This table reports the work function and density of states near the Fermi level of 12 films that contain cobalt, calculated with LDA using Quantum ESPRESSO 7.5. For every crystal, the structure entering these calculations had first been relaxed with PBE.

```
crystal	crystal structure	film	work function (eV)	DOS within 0.2 eV of the Fermi level (states/eV per atom)
CoAuSi2(110)	Pmc2_1	9.0 Å	5.06	0.39
CoNi3Si3Sn(100)	–	8 Å, Sn at the surface	4.84	0.39
CoNi3Si4(100)	–	8 Å, Si at the surface	5.21	0.48
CoSi2(111)	fluorite	12.4 Å	5.19	0.53
CoAuAs2(10-10)	P-3m1	13.3 Å	4.97	0.60
LaCoSi(100)	–	8 Å, Si at the surface	3.26	0.60
CoPdSiGe(110)	P4mm	9.3 Å	5.04	0.65
CoB(100)	–	8 Å, Co at the surface	4.74	0.73
Co2Ni3H5(001)	–	9 Å, Co at the surface	5.14	0.84
Fe2CoAu(110)	Pmmm	6.5 Å	5.14	1.09
FeCo2(0001)	CdI2 type	12.3 Å	5.30	1.31
Co2Rh(010)	Immm	9.0 Å	5.08	1.57
```

Across the table, the work function ranges from 3.26 eV for LaCoSi(100) to 5.30 eV for FeCo2(0001). Here the density of states near the Fermi level and the work function appear to be largely unrelated.